I ran PBE calculations in GPAW 26.7.0 for 12 films that contain lithium, and the table collects the resulting density of states near the Fermi level, mean nearest-neighbour distance and surface energy.

```
crystal	crystal structure	film	DOS within 0.2 eV of the Fermi level (states/eV per atom)	mean nearest-neighbour distance (Å)	surface energy (J/m²)
Li5Bi(10-10)	R32	7.6 Å	0.34	2.811	0.368
LiAg2(0001)	P-3m1	6.9 Å	0.32	2.737	0.569
Li3ZnSn(11-20)	R3m	9.1 Å	0.26	2.704	0.620
LiAuSn(11-20)	P6_3/mmc	9.5 Å	0.50	2.806	0.632
LiZn(111)	Fd-3m	14.2 Å	0.34	2.629	0.691
LiZn3(0001)	P6_3/mmc	4.4 Å	0.43	2.690	0.715
Li3Al2(0001)	R-3m	4.7 Å	0.58	2.660	0.753
Li9Al4(110)	P-1	4.3 Å	0.44	2.733	0.764
LiYAlSi2(100)	Imm2	4.0 Å	0.56	2.568	0.973
Li2LuIn(110)	Heusler	7.2 Å	0.77	2.860	0.975
LiFeAs(100)	P4/nmm	5.7 Å	0.62	2.425	1.100
LiHfGa(11-20)	P-6m2	4.4 Å	1.16	2.915	1.161
```

Of all the crystals in the table, LiHfGa(11-20) has the highest surface energy, 1.161 J/m². The lowest surface energy, 0.368 J/m², belongs to Li5Bi(10-10). The density of states near the Fermi level and the surface energy largely move in step: the higher the one, the higher the other, as a rule. The rule does not hold for Li5Bi(10-10) compared with Li3ZnSn(11-20). Its density of states near the Fermi level is higher (0.34 states/eV per atom versus 0.26 states/eV per atom), but its surface energy is lower (0.368 J/m² versus 0.620 J/m²).